Calculated distance to the site's neighbours and change in volume per atom for 9 point defects in crystals that contain calcium follow. Method: PET-OMat-S, program: UPET.

```
crystal    crystal structure                                                                defect  mean distance to neighbours (Å)  change in volume (%)
Ca3SbAs                 Pmm2                       8.33% La, −1% biaxial strain in the (001) plane                             3.33                   0.4
CaCd2P2                P-3m1                                            Na-doped, cell of 30 atoms                             3.05                   0.1
CaHCl               P6_3/mmc                                            Se-doped, cell of 24 atoms                             3.02                   0.9
Ca2SnPCl3             P4/mmm                                            Si-doped, cell of 28 atoms                             2.89                   1.0
CaMgS2                  R-3m                                            In-doped, cell of 28 atoms                             2.77                   2.0
Ca2AsCl                 P3m1  Cu-doped, +1.5% biaxial strain in the (0001) plane, cell of 36 atoms                             2.74                   0.2
Sr2CaO3                P-3m1                     8.33% N, −2.4% biaxial strain in the (0001) plane                             2.53                   0.7
Ca4ZnO5                 I4/m                                                                25% Ga                             2.42                  -0.2
Ca2Ni6P5              I4/mmm                                                                10% As                             2.40                   1.6
```

No clear link between distance to the site's neighbours and change in volume per atom appears in these data. In-doped CaMgS2 and Cu-doped Ca2AsCl have nearly the same distance to the site's neighbours (2.77 Å, 2.74 Å) but clearly different change in volume per atom (2.0 %, 0.2 %).